The table lists elastic constant C12, elastic constant C33 and band gap for 21 crystals that contain barium, calculated with PBEsol in the unnamed plane-wave code.

```
crystal                C12 (GPa)  C33 (GPa)  band gap (eV)
BaSrHfSnO6 (P4_2/mmc)      116.8      319.0           3.50
Ba2CaTi3O9 (P-3m1)         107.7      334.9           1.82
Ba2TaAlO6 (P4/mmm)         105.6      245.8           0.93
Ba3Sc2O6 (I4/mmm)           97.3      164.9           2.08
Ba3Lu2O6 (I4/mmm)           96.4      147.3           2.40
BaTiO3 (P6_3/mmc)           94.3      312.6           1.84
Ba3ZrSn2O9 (P-3m1)          91.6      276.5           2.82
Ba2ZrGeO6 (P4/mmm)          91.3      312.0           1.76
Ba3Zr2PbO9 (P-3m1)          90.5      249.5           2.94
Ba2ScTaO6 (P4/mmm)          89.2      270.4           1.12
Ba2AgSbO6 (I4/m)            88.5      120.8           0.88
Ba3Hf2PbO9 (P4/mmm)         77.4      294.8           1.04
BaGaBO3F2 (P-62c)           77.3       88.4           5.20
Ba2SrRuSe6 (R-3)            53.7       49.7           0.00
BaGa3Pt (I4mm)              36.1      116.7           0.00
BaSrAsCl (P4/mmm)           34.4      102.3           0.00
BaLiP (P-62m)               33.5       80.9           0.71
Ba2ClF3 (R3m)               29.5       54.3           5.94
BaBi (P-6m2)                27.6       53.9           0.00
BaSr2CaSb2O (I4mm)          22.7       50.7           0.80
BaI2 (P-62m)                22.4       32.5           2.81
```

In most pairs, the crystal with the higher elastic constant C33 also has the higher elastic constant C12. Compare Ba3Hf2PbO9 with Ba3Lu2O6. With 294.8 GPa, Ba3Hf2PbO9 has a higher elastic constant C33 than Ba3Lu2O6 (147.3 GPa), and still its elastic constant C12 of 77.4 GPa is lower than that of Ba3Lu2O6, which is 96.4 GPa. The elastic constant C12 ranges from 22.4 GPa for BaI2 up to 116.8 GPa for BaSrHfSnO6. For the 14 crystals that contain oxygen, the mean elastic constant C12 is 89.0 GPa. For all other crystals it is 33.9 GPa.

With PBEsol, calculated band gaps tend to come out smaller than measured values.